**Calculated distance to the site's neighbours, change in volume per atom and gap between filled and empty levels for point defects in crystals that contain oxygen**

Here we look at 17 point defects in crystals that contain oxygen. For each one the table gives distance to the site's neighbours, change in volume per atom and gap between filled and empty levels, calculated with HSE06 using the unnamed plane-wave code.

```
crystal    crystal structure                      defect  mean distance to neighbours (Å)  change in volume (%)  gap between filled and empty levels (eV)
BaMg2P2O8                R-3                    12.5% As                           1.6838                   1.0                                      6.97
Al2O3                   R-3c  Ir-doped, cell of 40 atoms                           2.0266                   2.0                                      5.40
Sr4SnO6                 R-3c  Ge-doped, cell of 44 atoms                           1.9577                  -1.5                                      4.61
Ge2N2O                Cmc2_1                     12.5% P                           2.2423                   3.5                                      3.85
Ga2O3                   C2/m  Rh-doped, cell of 30 atoms                           2.0324                   0.7                                      3.17
ScVO4                 I4_1/a  In-doped, cell of 24 atoms                           2.0832                   6.5                                      2.35
YTaO4                   C2/c                    12.5% Mo                           1.8651                  -0.1                                      2.25
LaTaO4                Cmc2_1  Sn-doped, cell of 24 atoms                           2.0452                  -0.1                                      2.16
KNbO3                   Amm2                     16.7% S                           2.4317                  15.1                                      2.12
NiO                     R-3m   V-doped, cell of 52 atoms                           2.1308                   0.5                                      2.05
AlAgO2                Pna2_1   S-doped, cell of 32 atoms                           2.2515                   3.7                                      1.89
TaBiO4                   P-1   P-doped, cell of 24 atoms                           2.5313                   5.6                                      1.86
Ti3Pb2O8                C2/m  Ga-doped, cell of 26 atoms                           1.8430                  -1.7                                      1.52
GaCuO2                Pna2_1  Al-doped, cell of 32 atoms                           1.7686                  -0.9                                      1.22
BaNiO2                  Cmcm                    12.5% Al                           1.8367                   0.3                                      0.03
ZnWO4                   P2/c  Hf-doped, cell of 24 atoms                           2.0877                   1.2                                      0.00
MgBi2O6             P4_2/mnm  Hf-doped, cell of 36 atoms                           2.0826                   0.0                                      0.00
```

The distance to the site's neighbours and the change in volume per atom tend to move together. A crystal with a larger distance to the site's neighbours usually has a larger change in volume per atom as well. The tendency does not hold everywhere. Take Sn-doped LaTaO4 and BaMg2P2O8 with 12.5% As. The distance to the site's neighbours of Sn-doped LaTaO4 is 2.0452 Å and that of BaMg2P2O8 with 12.5% As is 1.6838 Å, so Sn-doped LaTaO4 has the larger distance to the site's neighbours. Even so, the change in volume per atom of Sn-doped LaTaO4 is smaller than that of BaMg2P2O8 with 12.5% As, -0.1 % compared with 1.0 %.